For 6 films with (11-20) faces, the mean nearest-neighbour distance and net spin moment per atom were computed with PBE using VASP, and the results are collected in the following table.

```
crystal	crystal structure	film	mean nearest-neighbour distance (Å)	net moment per atom (μB)
MnCdTe2(11-20)	P-3m1	6.4 Å	2.75	1.209
EuAl2Si2(11-20)	P-3m1	4.2 Å	2.59	1.400
FeNi(11-20)	WC type	8.8 Å	2.45	1.734
AlCo(11-20)	R-3m	4.1 Å	2.42	0.528
Ni(11-20)	hcp	5.0 Å	2.40	0.701
NiAs2O6(11-20)	P-31m	7.3 Å	1.82	0.222
```

The mean nearest-neighbour distances range from 1.82 Å for NiAs2O6(11-20) to 2.75 Å for MnCdTe2(11-20). A broad positive relation between net spin moment per atom and mean nearest-neighbour distance is observed: a larger net spin moment per atom mostly goes with a larger mean nearest-neighbour distance. This does not hold for FeNi(11-20) compared with MnCdTe2(11-20). With a larger net spin moment per atom, 1.734 μB versus 1.209 μB, FeNi(11-20) nonetheless has a smaller mean nearest-neighbour distance, 2.45 Å versus 2.75 Å.